## Substitution energy and change in volume per atom of tungsten-doped crystals

The table below lists the substitution energy and change in volume per atom of 10 tungsten-doped crystals, calculated with PET-OMat-S in UPET.

| crystal | crystal structure | defect | substitution energy (eV) | change in volume (%) |
|---|---|---|---|---|
| Hf4CN | Cmmm | W-doped, cell of 24 atoms | 0.8 | −1.67 |
| Cu3SbS4 | I-42m | W-doped, cell of 32 atoms | −0.6 | −1.29 |
| NbP | I4_1md | W-doped, cell of 36 atoms | 1.1 | −0.66 |
| TaNbC2 | R-3m | W-doped, cell of 28 atoms | 1.6 | −0.65 |
| Nb3Pt | Pm-3n | W-doped, cell of 32 atoms | 0.6 | −0.43 |
| Nb3Ir | Pm-3n | W-doped, cell of 32 atoms | 0.5 | −0.40 |
| Zr3Ta3Mo2Si4 | Amm2 | W-doped, cell of 24 atoms | 0.2 | −0.09 |
| MoN | P6_3/mmc | W-doped, −0.8% biaxial strain in the (0001) plane, cell of 32 atoms | 0.2 | 0.12 |
| GaN | wurtzite | W-doped, +0.75% biaxial strain in the (0001) plane, cell of 36 atoms | 3.7 | 0.59 |
| FeCo | CsCl type | W-doped, cell of 32 atoms | 1.0 | 1.16 |

Of the crystals in the table, W-doped FeCo has the largest change in volume per atom, at 1.16 %, and W-doped Hf4CN has the smallest, at −1.67 %. Plotted against each other, the change in volume per atom and the substitution energy of these crystals scatter without a clear trend. Defects here carry no charge, and their energies are taken relative to the pure elements with which atoms are exchanged.